## Table of band gap and mean nearest-neighbour distance for crystals of three elements

My calculations with mBEEF in VASP gave the band gap and mean nearest-neighbour distance of the 10 crystals of three elements shown in the table.

```
crystal           band gap (eV)  mean nearest-neighbour distance (Å)
SiSeS (P4/mbm)              0.0                                2.424
LuVO4 (I4_1/a)              2.9                                1.823
Li3PO4 (Pmn2_1)             7.3                                1.681
Al10WMo (P321)              0.0                                2.726
Nb2V3Mo (R-3m)              0.0                                2.672
Be4Te3Se (P-4m2)            2.5                                2.374
Bi2SO2 (Pnnm)               1.3                                2.318
SnSiO4 (I-4)                3.8                                1.672
Sn4Se7S (R3m)               0.9                                2.674
GaIn3N4 (P-43m)             0.3                                2.047
```

As far as I can see, the band gap tends to be smaller where the mean nearest-neighbour distance is larger, with some exceptions. I noticed at least one case that does not fit. With 2.374 Å, the mean nearest-neighbour distance of Be4Te3Se is larger than the 2.047 Å of GaIn3N4, but the band gap of Be4Te3Se is larger, at 2.5 eV against 0.3 eV. A further exception in my data is Sn4Se7S compared with SiSeS. Although the mean nearest-neighbour distance of Sn4Se7S is larger (2.674 Å, against 2.424 Å for SiSeS), its band gap is larger, at 0.9 eV compared with 0.0 eV. At the top of the range for mean nearest-neighbour distance is Al10WMo with 2.726 Å, and at the bottom is SnSiO4 with 1.672 Å. Although the mean nearest-neighbour distance of Li3PO4 (1.681 Å) hardly differs from that of SnSiO4 (1.672 Å), the band gap is 7.3 eV in one case and 3.8 eV in the other.